### Crystals of space group P3m1 that contain copper, mean nearest-neighbour distance and density

Here are calculated mean nearest-neighbour distance and density for 6 crystals of space group P3m1 that contain copper. The calculations were done with AM05 in SIESTA 5.4.2.

\begin{tabular}{lrr}
\hline
crystal & mean nearest-neighbour distance (Å) & density (g/cm³) \\
\hline
Ti2VCu3 & 2.59 & 7.1 \\
CdCu3O4 & 1.96 & 6.2 \\
CuSbSe2 & 2.49 & 5.5 \\
Cu2NCl & 1.99 & 5.2 \\
CdCuS2 & 2.33 & 4.8 \\
CuAgCl2 & 2.38 & 4.5 \\
\hline
\end{tabular}

Of all entries, Ti2VCu3 has the largest mean nearest-neighbour distance, at 2.59 Å, and CdCu3O4 has the smallest, at 1.96 Å. I see no clear relation between density and mean nearest-neighbour distance in this table.